## Worked example: volume per atom and density of crystals with the rock-salt structure that contain selenium

Here are 8 crystals with the rock-salt structure that contain selenium together with their volume per atom and density. These values are calculated, not measured: the method is PET-MAD-S 1.6, and the program is UPET 0.3.1. The mean atomic mass needs no calculation of the electronic structure. The formula is enough to give it.

\begin{tabular}{lrrr}
\hline
crystal & mean atomic mass (u) & volume per atom (Å³) & density (g/cm³) \\
\hline
ScSe & 61.96 & 20.28 & 5.07 \\
MgSe & 51.64 & 20.53 & 4.18 \\
CdSe & 95.69 & 22.92 & 6.93 \\
YSe & 83.94 & 23.90 & 5.83 \\
HgSe & 139.78 & 23.92 & 9.70 \\
SbSe & 100.37 & 26.38 & 6.32 \\
LaSe & 108.94 & 28.39 & 6.37 \\
PbSe & 143.09 & 29.60 & 8.03 \\
\hline
\end{tabular}

In most rows, the volume per atom is larger when the mean atomic mass is higher. This is a tendency rather than a strict rule. An exception appears with ScSe and MgSe. Although ScSe has the higher mean atomic mass (61.96 u against 51.64 u), its volume per atom of 20.28 Å³ is smaller than the 20.53 Å³ of MgSe. The series ScSe 20.28 Å³, YSe 23.90 Å³, LaSe 28.39 Å³ changes only one element, moving down a group, and the volume per atom increases every time.